**Films that contain sulfur compared by ionisation energy, electron affinity and minimum direct gap**

Below are 7 films that contain sulfur with their ionisation energy, electron affinity and minimum direct gap, each calculated with LAK using VASP. The structures were relaxed beforehand with PBE.

| crystal | crystal structure | film | ionisation energy (eV) | electron affinity (eV) | minimum direct gap (eV) |
|---|---|---|---|---|---|
| Rh2S3(0001) | R-3c | 7.9 Å | 5.3 | 4.92 | 0.70 |
| PbS(110) | rock salt | 10.6 Å | 4.5 | 4.10 | 0.47 |
| Pb6SeS5(100) | C2/m | 19.2 Å | 4.6 | 3.72 | 0.85 |
| ZnS(10-10) | wurtzite | 16.7 Å | 6.4 | 3.40 | 3.01 |
| K2TaAgS4(010) | Fddd | 6.8 Å | 5.2 | 2.42 | 2.84 |
| NaYbS2(11-20) | R-3m | 7.8 Å | 5.5 | 2.31 | 3.16 |
| BaS2(100) | Cmmm | 8.6 Å | 3.6 | 2.25 | 1.40 |

Crystals with a larger electron affinity mostly have a smaller minimum direct gap. Compare ZnS(10-10) and BaS2(100): the electron affinity is 3.40 eV against 2.25 eV, the minimum direct gap 3.01 eV against 1.40 eV, so ZnS(10-10) combines a larger electron affinity with a minimum direct gap that is larger. The largest electron affinity belongs to Rh2S3(0001), the smallest to BaS2(100).